# Minimum direct gap and elastic constant C33 of crystals that contain molybdenum

Below you will find 9 crystals that contain molybdenum with their minimum direct gap and elastic constant C33, all of them computed with PBEsol in VASP 6.6.1.

```
crystal    structure  minimum direct gap (eV)  C33 (GPa)
MoN2        P6_3/mmc                    1.305      995.5
W3MoO12       P4/mmm                    0.243      631.2
Al2MoO6        P-31m                    2.195      412.8
MoTeO6          P4mm                    1.354      369.4
In2MoO6        P-31m                    2.080      266.3
La2MoO6        P-31m                    1.740      190.3
CaMoO4        I4_1/a                    3.354      126.8
BeMoO4           I-4                    4.242      106.7
CsMo2BiO8      P-3m1                    3.546       24.5
```

MoN2 has the highest elastic constant C33 in the table, 995.5 GPa, and CsMo2BiO8 the lowest, 24.5 GPa. Crystals with a larger minimum direct gap mostly have a lower elastic constant C33. Compare Al2MoO6 and La2MoO6: the minimum direct gap is larger for Al2MoO6 (2.195 eV, against 1.740 eV), but the elastic constant C33 is higher (412.8 GPa, against 190.3 GPa).